## A comparison of density, formation energy and mean nearest-neighbour distance in crystals of space group P3m1

For each of 13 crystals of space group P3m1, the density, formation energy and mean nearest-neighbour distance given in the table were obtained from LDA calculations carried out with GPAW 26.7.0.

```
crystal      density (g/cm³)  formation energy (eV/atom)  mean nearest-neighbour distance (Å)
Mg3Te2Se               3.785                       -0.95                                 2.65
Zr3Mo3C2N4             8.160                       -0.92                                 2.20
TaWMoP3               10.670                       -0.77                                 2.44
Zn2CdSe3               5.721                       -0.61                                 2.43
TaNbVC3                9.934                       -0.59                                 2.14
Al2InAsP2              3.796                       -0.42                                 2.41
Al2InAs3               4.556                       -0.36                                 2.46
BeCdTeSe               5.653                       -0.33                                 2.43
AlGa2InAs4             5.123                       -0.30                                 2.46
Ga6SbAs5               5.450                       -0.27                                 2.45
GaB2As2P               4.877                       -0.04                                 2.06
SnPb3                  8.148                        0.26                                 2.89
Si4Ge3Pb2C3            6.237                        0.54                                 2.13
```

Among the crystals in the table, SnPb3 has the largest mean nearest-neighbour distance, at 2.89 Å, and GaB2As2P has the smallest mean nearest-neighbour distance, at 2.06 Å. The data do not indicate a systematic dependence of the density on the mean nearest-neighbour distance. A comparison of TaNbVC3 and Si4Ge3Pb2C3 shows that a nearly equal mean nearest-neighbour distance (2.14 Å, 2.13 Å) can go with a clearly different density (9.934 g/cm³, 6.237 g/cm³).